The table below lists the electron affinity, surface energy and band gap of 18 films that contain arsenic, as calculated with PBE in the unnamed code.

```
crystal               crystal structure    film  electron affinity (eV)  surface energy (J/m²)  band gap (eV)
Al2Ga3AsP4(11-20)                   R3m   5.9 Å                     5.0                   0.81          0.512
Al2Ga2InAs2P3(010)                   Cm   6.0 Å                     4.8                   0.72          0.519
Al4GaAs4P(11-20)                    R3m   8.0 Å                     4.2                   0.69          1.175
AlAs(10-10)                    wurtzite  10.4 Å                     3.8                   0.62          1.573
In5AsP4(100)                       Imm2   6.4 Å                     4.5                   0.60          0.703
AlInAs2(11-20)                      R3m   8.4 Å                     3.9                   0.51          1.246
Ga2InAs2P(11-20)                   P3m1  10.3 Å                     4.0                   0.47          0.942
Ga3SbAs2(11-20)                    P3m1  10.4 Å                     4.1                   0.46          0.680
Al2Ga2Sb3As(11-20)                  R3m   8.7 Å                     4.0                   0.46          0.840
Al2Ga2SbAs3(11-20)                  R3m   4.1 Å                     3.6                   0.44          1.668
GaIn3As4(11-20)                     R3m   8.6 Å                     4.1                   0.42          0.850
AlInSbAs(11-20)                    P3m1  15.3 Å                     4.3                   0.42          0.565
In4CdAs4S(11-20)                    R3m   8.7 Å                     4.2                   0.40          0.881
Ga4SbAs2P(010)                       Cm   4.1 Å                     3.7                   0.40          1.448
In2SbAs(100)                      P-4m2  15.9 Å                     4.3                   0.38          0.220
Al2BiAs(11-20)                     P3m1  12.8 Å                     3.8                   0.31          0.643
In5As4N(11-20)                      R3m   8.5 Å                     4.4                   0.29          0.603
Al3In3Sb2AsP3(10-10)               P31m  18.9 Å                     4.0                   0.19          0.422
```

A tendency can be seen in the table: a larger electron affinity mostly comes with a smaller band gap. Not every pair follows this pattern. For Al4GaAs4P(11-20) the electron affinity is 4.2 eV and for Al2BiAs(11-20) it is 3.8 eV, so Al4GaAs4P(11-20) has the larger electron affinity, yet the band gap of Al4GaAs4P(11-20), 1.175 eV, is larger than the 0.643 eV of Al2BiAs(11-20). Comparing In5AsP4(100) with Al3In3Sb2AsP3(10-10) yields one more exception: the electron affinity is larger for In5AsP4(100) (4.5 eV) than for Al3In3Sb2AsP3(10-10) (4.0 eV), but the band gap of In5AsP4(100) (0.703 eV) is larger than that of Al3In3Sb2AsP3(10-10) (0.422 eV). Separating the 10 crystals that contain indium from the others gives mean band gaps of 0.695 eV and 1.067 eV, respectively.